I have now computed bulk modulus and lattice parameter a for 16 crystals of space group Pmmm that contain oxygen with PET-OMat-S, running UPET, and the results are collected in the following table.

| crystal | bulk modulus (GPa) | a (Å) |
|---|---|---|
| Hf3VO8 | 258.34 | 3.54 |
| TiTaNb2O8 | 210.32 | 2.98 |
| TiV3O8 | 223.72 | 3.01 |
| HfV3O8 | 220.40 | 3.09 |
| Ti2TaVO8 | 203.28 | 3.04 |
| HfTi2TaO8 | 209.37 | 3.09 |
| KHf2FeO6 | 141.64 | 4.08 |
| Cr3SiO8 | 215.33 | 2.90 |
| BaSrZrMnO6 | 136.76 | 4.15 |
| HfTiNb2O8 | 211.16 | 3.08 |
| ZrHfMo2O8 | 250.63 | 3.57 |
| Hf2TiNbO8 | 212.34 | 3.14 |
| Cr3GeO8 | 199.91 | 2.96 |
| Ba2LaNi3O7 | 109.85 | 4.04 |
| Ta3WO8 | 220.82 | 3.02 |
| TaV3O8 | 219.32 | 3.09 |

I looked for a trend between bulk modulus and lattice parameter a but found none that is clear in these data.

Whether all of these crystals can actually be made is not shown by calculations like these, and some of them exist only on paper.